# Computed values: elastic constant C13, formation energy and mean nearest-neighbour distance of crystals of space group R3m

This table holds calculated elastic constant C13, formation energy and mean nearest-neighbour distance for 12 crystals of space group R3m. The method was PET-OMat-S, run in UPET.

```
crystal      C13 (GPa)  formation energy (eV/atom)  mean nearest-neighbour distance (Å)
Li3Nb2Ir3B      117.36                      -0.175                               2.1840
Zr2Hf3CN4       160.48                      -1.679                               2.2752
VGe2B            53.88                       0.242                               2.2914
MgCuSe2          39.78                      -0.603                               2.4592
Al2In5Sb2P5      30.09                      -0.220                               2.5345
Mg4Hg4Se3S5      33.00                      -0.726                               2.5441
Al2Ga2PdGe       47.79                      -0.248                               2.5633
ZnSiSb2          24.68                       0.101                               2.6177
CaSnS3           26.85                      -0.784                               2.6767
Ga3In4Sb7        19.49                      -0.106                               2.7652
MgCd4Te4Se       23.60                      -0.569                               2.7991
ScAlBi2          27.98                       0.000                               2.8208
```

The formation energy ranges from -1.679 eV/atom for Zr2Hf3CN4 to 0.242 eV/atom for VGe2B. The table shows no clear relation between the elastic constant C13 and the formation energy.